# Results for crystals of two elements: maximum atomic spin moments

This table contains 10 crystals of two elements. Their maximum atomic spin moments were not taken from experiment but calculated with r2SCAN-L in VASP. Relaxed structures from PBEsol served as input for the calculations reported here. No calculation is required for the mean atomic mass, which is fixed by the formula.

| crystal | mean atomic mass (u) | max. spin moment of an atom (μB) |
|---|---|---|
| CoNi2 (P-3m1) | 58.77 | 1.7 |
| CrPt3 (Cu3Au type) | 159.31 | 2.9 |
| MnFe (CsCl type) | 55.39 | 2.0 |
| Co3Ni2 (P-3m1) | 58.84 | 1.7 |
| CoAg (R-3m) | 83.40 | 1.8 |
| CoNi5 (C2/m) | 58.73 | 1.8 |
| CoPd (Pmma) | 82.68 | 2.0 |
| FeCo (CsCl type) | 57.39 | 2.8 |
| Fe2Ir7 (P-31m) | 161.91 | 2.6 |
| CoNi4 (C2/m) | 58.74 | 1.7 |

In this table, the maximum atomic spin moment does not follow the mean atomic mass in any clear way. The average maximum atomic spin moment differs between the 4 crystals that contain nickel (1.7 μB) and the rest of the table (2.4 μB).